# Crystals with the rock-salt structure: band gaps

The table gives band gaps of 9 crystals with the rock-salt structure. These are calculated values, obtained with HSE06 in PySCF 2.15.1. All geometries come from a prior relaxation with PBE. The calculations do not give the mean atomic mass. The formula fixes it.

```
crystal	band gap (eV)	mean atomic mass (u)
PbSe	0.73	143.09
TlBr	2.87	142.14
TlCl	3.16	119.91
RbBr	5.33	82.69
LiI	5.14	66.92
SrS	3.97	59.84
CaSe	3.14	59.52
SrO	4.94	51.81
LiF	11.01	12.97
```

In most cases, a higher mean atomic mass goes with a smaller band gap. Compare RbBr and CaSe. Mean atomic mass: 82.69 u and 59.52 u. Band gap: 5.33 eV and 3.14 eV. So RbBr has the higher mean atomic mass but the larger band gap. The band gap of LiF is the largest in the set (11.01 eV). The band gap of PbSe is the smallest (0.73 eV).